### Calculated band gaps of crystals that contain iodine

The band gaps of 10 crystals that contain iodine are given below. These values come from calculations with r2SCAN in VASP 6.6.1. Before these calculations, all structures had been relaxed with PBE. Note on the mass column: it comes from the formula alone, not from the calculations.

```
crystal             mean atomic mass (u)  band gap (eV)
CaCdI2F2 (R-3m)                    74.05          3.054
Na6IBrO2 (P4/mmm)                  37.67          2.490
Ca4TeCI2 (C2/m)                    69.22          1.141
ScSnSe2I (I-4m2)                   89.70          0.872
RbKSn2I6 (P4/mmm)                 112.34          0.572
BaPbAsI (Pmm2)                    136.59          0.302
Ta2Se8I (I422)                    101.87          0.000
K2InAuI6 (P4/mmm)                 115.14          0.000
Rb2InAuI6 (P4/mmm)                124.41          0.000
Cs2InAuI6 (P4/mmm)                133.90          0.000
```

Consider only the 3 crystals that contain indium. Their mean band gap comes to 0.000 eV. The remaining crystals give a mean of 1.204 eV. A tendency appears when we sort by the band gap. As the band gap becomes larger, the mean atomic mass mostly becomes lower. BaPbAsI and Ta2Se8I run against this tendency. Although BaPbAsI has the larger band gap (0.302 eV, compared with 0.000 eV for Ta2Se8I), its mean atomic mass of 136.59 u is higher than the 101.87 u of Ta2Se8I.